Computed mean nearest-neighbour distance and density of crystals of three elements

The mean nearest-neighbour distance and density of 11 crystals of three elements were calculated with PBE in CP2K and are gathered in the table that follows. The mean atomic mass in the table is not a calculated result but follows directly from the chemical formula.

| crystal | structure | mean nearest-neighbour distance (Å) | density (g/cm³) | mean atomic mass (u) |
|---|---|---|---|---|
| FeWB8 | C2/m | 1.809 | 6.79 | 32.6 |
| YTaO4 | P2_1/c | 2.013 | 6.99 | 55.6 |
| Mn4CoP | P4/mcc | 2.219 | 7.80 | 51.6 |
| SiGe2Pb | P3m1 | 2.534 | 5.71 | 95.1 |
| Cu3AuGe4 | P2/m | 2.541 | 8.20 | 84.8 |
| Si2Ge3Sn7 | P3m1 | 2.637 | 4.98 | 92.1 |
| Ta4Al11Ru | C222 | 2.716 | 7.37 | 70.1 |
| LaAlGe | I4_1md | 2.759 | 5.53 | 79.5 |
| Li2ScTa | Pmm2 | 2.783 | 5.18 | 59.9 |
| Ta2CdMo | Heusler | 2.857 | 13.19 | 142.6 |
| NiAg5Sn2 | Pmm2 | 2.864 | 9.39 | 104.4 |

At 2.864 Å, the mean nearest-neighbour distance of NiAg5Sn2 is the largest listed, whereas that of FeWB8, at 1.809 Å, is the smallest. Crystals with a higher mean atomic mass tend to have a larger mean nearest-neighbour distance as well, though the trend is not strict. Compare SiGe2Pb with Li2ScTa. The former has the higher mean atomic mass, 95.1 u against 59.9 u, but its mean nearest-neighbour distance is smaller, 2.534 Å against 2.783 Å.